# Calculated values of band gaps: crystals that contain lead

Listed here are 6 crystals that contain lead together with their band gaps, as calculated in VASP at the HSEsol level. Structural relaxation was carried out separately, with PBE, before these values were calculated. The mean atomic mass column is derived from the formula, not from the calculations.

| crystal | structure | mean atomic mass (u) | band gap (eV) |
|---|---|---|---|
| CaTi2PbO6 | Pmm2 | 43.9 | 3.867 |
| SrTi2PbO6 | Pmm2 | 48.7 | 3.721 |
| PbTiO3 | cubic perovskite | 60.6 | 2.717 |
| TiSnPb2O6 | Pmm2 | 67.7 | 3.010 |
| PbZrO3 | cubic perovskite | 69.3 | 3.368 |
| Pb5Te4Se | I4/mmm | 162.5 | 0.886 |

Of the crystals listed, CaTi2PbO6 has the largest band gap (3.867 eV) and Pb5Te4Se the smallest (0.886 eV). As a rule, though not always, a higher mean atomic mass comes with a smaller band gap. The tendency does not hold for PbZrO3 and PbTiO3. Although PbZrO3 has a higher mean atomic mass (69.3 u, against 60.6 u for PbTiO3), its band gap of 3.368 eV is larger than the 2.717 eV of PbTiO3.

Not all of these crystals need be possible to make. Calculations like these do not decide that, and some exist only on paper.